**Results for oxygen vacancies in crystals that contain oxygen: maximum gap near the Fermi level, outward shift of the neighbours, defect formation energy and maximum shift of a host atom**

The maximum gap near the Fermi level, outward shift of the neighbours, defect formation energy and maximum shift of a host atom in this table rest on calculations with r2SCAN in the unnamed plane-wave code and cover 17 oxygen vacancies in crystals that contain oxygen.

```
crystal     crystal structure                                                    defect  max. gap near the Fermi level (eV)  mean outward shift of neighbours (Å)  defect formation energy (eV)  max. shift of a host atom (Å)
ZnHgO2                   P3m1                 O vacancy (4-fold site), cell of 35 atoms                                0.61                                -0.011                           2.5                          0.595
MgSb2O6              P4_2/mnm                 O vacancy (site 2 of 2), cell of 35 atoms                                1.00                                -0.020                           4.2                          0.085
Zn3AlInO6                 R3m                 O vacancy (site 3 of 6), cell of 32 atoms                                1.04                                -0.135                           4.8                          0.264
Mg2Zn3CdO6               P3m1                 O vacancy (site 2 of 6), cell of 47 atoms                                1.27                                -0.016                           4.5                          0.188
ScAlCu2O4               P-3m1       O vacancy (next to 1 Cu and 3 Sc), cell of 31 atoms                                1.31                                -0.107                           5.9                          0.314
MgZn2O3                  P3m1                 O vacancy (site 5 of 6), cell of 35 atoms                                1.32                                -0.084                           5.8                          0.320
Ba3Nb2ZnO9              P-3m1       O vacancy (next to 1 Nb and 1 Zn), cell of 29 atoms                                1.56                                -0.273                           5.9                          0.622
Ti2ZnCdO6                  R3                 O vacancy (3-fold site), cell of 39 atoms                                1.64                                -0.092                           5.2                          0.635
CaMo2PbO8                 I-4                 O vacancy (site 2 of 2), cell of 23 atoms                                1.81                                 0.023                           5.1                          0.277
La2Lu2Y2O9               P3m1  O vacancy (next to 3 La, 3 Lu and 6 O), cell of 44 atoms                                2.34                                 0.027                           6.7                          0.075
LaLuY2O6                 P3m1   O vacancy (next to 3 La, 6 O and 3 Y), cell of 29 atoms                                2.63                                 0.023                           6.8                          0.064
Mg2Al3GaO8               R-3m       O vacancy (next to 3 Al and 1 Mg), cell of 27 atoms                                2.68                                -0.036                           7.3                          0.140
LaYAl2O6                 Imm2                 O vacancy (site 2 of 3), cell of 59 atoms                                2.79                                 0.009                           6.8                          0.046
TaNbAl2O8                  Cm                 O vacancy (site 4 of 8), cell of 35 atoms                                2.80                                -0.021                           6.6                          0.117
YAlO3                     R32        O vacancy (next to 2 Al and 2 Y), cell of 39 atoms                                3.06                                -0.065                           7.0                          0.146
LaYO3                     R32                 O vacancy (site 1 of 2), cell of 39 atoms                                3.25                                 0.043                           7.0                          0.065
YScSi2O7                 C2/m                 O vacancy (site 5 of 5), cell of 43 atoms                                3.34                                -0.224                           6.2                          0.224
```

A larger maximum gap near the Fermi level generally goes along with a higher defect formation energy in this table, although the trend is not strict. One exception involves the O vacancy in YScSi2O7 and the O vacancy in Mg2Al3GaO8. The maximum gap near the Fermi level of the O vacancy in YScSi2O7 (3.34 eV) exceeds that of the O vacancy in Mg2Al3GaO8 (2.68 eV), while its defect formation energy (6.2 eV) is lower than that of the O vacancy in Mg2Al3GaO8 (7.3 eV). The defects are neutral, and their energies refer to atoms exchanged with the pure elements.